Summary of density of states near the Fermi level, mean nearest-neighbour distance, surface energy and work function across films with (001) faces

You'll find 17 films with (001) faces listed below together with their density of states near the Fermi level, mean nearest-neighbour distance, surface energy and work function, each calculated with PBE using VASP.

```
crystal       crystal structure    film  DOS within 0.2 eV of the Fermi level (states/eV per atom)  mean nearest-neighbour distance (Å)  surface energy (J/m²)  work function (eV)
CuAuSn2(001)               Pnnm   8.7 Å                                                      0.376                                2.710                  0.673               4.404
Al2Ni(001)                 Immm   4.0 Å                                                      0.771                                2.610                  1.509               4.141
NiCu5(001)                 P2/m   6.2 Å                                                      0.527                                2.524                  1.332               4.779
Rh(001)                     fcc  11.5 Å                                                      1.522                                2.669                  2.362               5.075
AlCu(001)                  Pmmn  10.3 Å                                                      0.356                                2.582                  1.259               4.206
Ni(001)                     fcc   3.5 Å                                                      1.748                                2.403                  2.174               5.008
WSi2(001)                I4/mmm   7.8 Å                                                      0.620                                2.565                  2.433               4.542
ZrNi(001)                  Cmcm   6.0 Å                                                      1.107                                2.583                  1.893               3.811
Pd(001)                     fcc   9.8 Å                                                      2.180                                2.768                  1.550               5.119
HfTa2C3(001)               Immm   9.6 Å                                                      0.361                                2.212                  3.625               4.296
In(001)                     fcc  14.4 Å                                                      0.428                                3.346                  0.314               3.906
FeNi(001)                  P2/m  14.4 Å                                                      0.899                                2.485                  1.978               4.850
NiPd(001)                  Pmmn  10.8 Å                                                      1.664                                2.534                  1.564               4.636
Ga4Ni3(001)                C2/m   9.3 Å                                                      0.543                                2.410                  1.070               4.373
Mg2Zn(001)                 C2/c  12.4 Å                                                      0.359                                2.927                  0.580               3.819
HfN(001)              rock salt  20.4 Å                                                      0.325                                2.230                  1.442               2.234
Al2Cu(001)                 C2/m   4.5 Å                                                      0.441                                2.645                  0.779               4.302
```

Of all the crystals here, Pd(001) has the largest work function (5.119 eV) and HfN(001) the smallest (2.234 eV). There is a general tendency for the work function to be larger where the density of states near the Fermi level is higher. Take ZrNi(001) and CuAuSn2(001), which do not fit: the density of states near the Fermi level of ZrNi(001) is higher (1.107 states/eV per atom, against 0.376 states/eV per atom for CuAuSn2(001)), whilst its work function is smaller (3.811 eV, against 4.404 eV).